Table of densities for crystals of space group P-3m1 that contain selenium

The following table summarises densities for 16 crystals of space group P-3m1 that contain selenium. The values were computed in VASP at the PBE level. The column of mean atomic mass is derived from the chemical formula alone. PBE usually gives volumes slightly larger than measured, and hence densities slightly too low.

| crystal | mean atomic mass (u) | density (g/cm³) |
|---|---|---|
| TiGeSe4 | 73 | 4.79 |
| MgCd2TeSe2 | 89 | 4.87 |
| Sb2Se3 | 96 | 5.32 |
| W3Se2 | 142 | 13.16 |
| Hg2Se | 160 | 10.33 |
| Mg3Se4 | 56 | 4.07 |
| Sn3Se2 | 103 | 6.17 |
| Mo2Se5 | 84 | 6.29 |
| Sn3SeS2 | 83 | 5.34 |
| Mg5CdSe6 | 59 | 4.59 |
| Ga2SnSe | 84 | 5.99 |
| Cd4Se | 106 | 6.87 |
| K2HfSe3 | 82 | 5.67 |
| Pd2PtSe6 | 98 | 7.72 |
| NbPdSe4 | 86 | 6.01 |
| GaGe2Se | 73 | 5.78 |

Of the crystals listed, W3Se2 has the highest density, at 13.16 g/cm³, and Mg3Se4 the lowest, at 4.07 g/cm³. A higher mean atomic mass mostly goes with a higher density. An exception is seen for MgCd2TeSe2 and GaGe2Se: MgCd2TeSe2 has the higher mean atomic mass of the two (89 u against 73 u), yet its density is lower (4.87 g/cm³ against 5.78 g/cm³). MgCd2TeSe2 is less dense than GaGe2Se although its atoms are heavier. This is because they take up more room, 30.38 Å³ per atom against 21.13 Å³, and density is mean atomic mass divided by volume per atom. The 3 crystals that contain magnesium have a mean density of 4.51 g/cm³, the others one of 6.88 g/cm³.